For 7 crystals of space group P3m1 that contain sulfur, the shear modulus, volume per atom and elastic constant C11 were calculated with PET-OMAD-S in UPET. The results are given in the following table.

```
crystal,shear modulus (GPa),volume per atom (Å³),C11 (GPa)
MgZn3Te2S2,23,24.4,87
MgCd5Se3S3,15,26.1,75
LuCuS2,20,18.7,118
TiWSeS,102,15.0,256
Zn6Te2SeS3,27,22.6,100
MgCd3Te2S2,15,28.7,67
MgHg3Te2S2,14,29.0,63
```

In general, crystals with a higher elastic constant C11 also have a higher shear modulus, although the relation is not strict. The tendency is not followed by LuCuS2 and MgZn3Te2S2. Here LuCuS2 has the higher elastic constant C11, 118 GPa compared with 87 GPa, while its shear modulus of 20 GPa is lower than the value of 23 GPa for MgZn3Te2S2. The highest shear modulus in the table belongs to TiWSeS (102 GPa). The lowest belongs to MgHg3Te2S2 (14 GPa).